The minimum optical phonon frequency and density of crystals of four elements

The following table gathers calculated minimum optical phonon frequency and density for 11 crystals of four elements. The calculations were performed in VASP 6.6.1 at the PBEsol level.

<table>
<tr><th>crystal</th><th>structure</th><th>min. optical phonon at Γ (cm⁻¹)</th><th>density (g/cm³)</th></tr>
<tr><td>ScTaSn2O6</td><td>P4/mmm</td><td>−197</td><td>7.1</td></tr>
<tr><td>TaPbSbO6</td><td>F-43m</td><td>−78</td><td>8.2</td></tr>
<tr><td>GeSnSb2Te5</td><td>Cm</td><td>−34</td><td>6.4</td></tr>
<tr><td>TlGeI2Br</td><td>Cm</td><td>11</td><td>5.2</td></tr>
<tr><td>In4SbAs2P</td><td>P-42m</td><td>46</td><td>5.5</td></tr>
<tr><td>InCd2CuSe4</td><td>I-42m</td><td>47</td><td>5.7</td></tr>
<tr><td>AlGa2As2N</td><td>I-4m2</td><td>71</td><td>5.0</td></tr>
<tr><td>BaSrTiO4</td><td>I4mm</td><td>73</td><td>5.6</td></tr>
<tr><td>ScAlBi2O6</td><td>R-3</td><td>95</td><td>8.1</td></tr>
<tr><td>YAl2GaN4</td><td>Pm</td><td>118</td><td>4.5</td></tr>
<tr><td>TiMo3CN3</td><td>P3m1</td><td>139</td><td>8.2</td></tr>
</table>

No evident connection between the minimum optical phonon frequency and the density emerges from these values. The 4 crystals that contain oxygen have a mean density of 7.2 g/cm³, the remainder one of 5.8 g/cm³.

A negative figure among the phonon frequencies tabulated here should be understood as an imaginary frequency, from which it follows that the structure is not stable in this form.